# Calculated outward shift of the neighbours, maximum atomic spin moment, maximum shift of a host atom and maximum gap near the Fermi level for point defects in crystals that contain fluorine

The table lists 6 point defects in crystals that contain fluorine. For each one it gives the outward shift of the neighbours, maximum atomic spin moment, maximum shift of a host atom and maximum gap near the Fermi level. All values were calculated with PBE in GPAW 26.7.0.

```
crystal  crystal structure                                     defect  mean outward shift of neighbours (Å)  max. spin moment of an atom (μB)  max. shift of a host atom (Å)  max. gap near the Fermi level (eV)
BaSrF4              Pmn2_1               Sr vacancy, cell of 23 atoms                                  0.24                             0.201                           0.50                               7.008
AlF3                  Cmcm  F vacancy (site 2 of 4), cell of 23 atoms                                 −0.03                             0.097                           0.11                               4.805
CaCuF4              I4/mcm               Cu vacancy, cell of 23 atoms                                  0.30                             0.415                           0.31                               4.489
CdF2              fluorite               Cd vacancy, cell of 23 atoms                                  0.22                             0.113                           0.22                               3.379
NaAuF4              I4/mcm                F vacancy, cell of 23 atoms                                  0.07                             0.519                           0.25                               1.753
MnCoF4                Cmm2        Mn-on-Co antisite, cell of 24 atoms                                  0.05                             4.449                           0.05                               0.784
```

The maximum gap near the Fermi level spans from 0.784 eV for the Mn-on-Co antisite in MnCoF4 to 7.008 eV for the Sr vacancy in BaSrF4. Crystals with a larger maximum atomic spin moment tend to have a smaller maximum gap near the Fermi level. Compare the Sr vacancy in BaSrF4 (maximum atomic spin moment 0.201 μB, maximum gap near the Fermi level 7.008 eV) with the F vacancy in AlF3 (maximum atomic spin moment 0.097 μB, maximum gap near the Fermi level 4.805 eV). The Sr vacancy in BaSrF4 has the larger maximum atomic spin moment, yet the larger maximum gap near the Fermi level.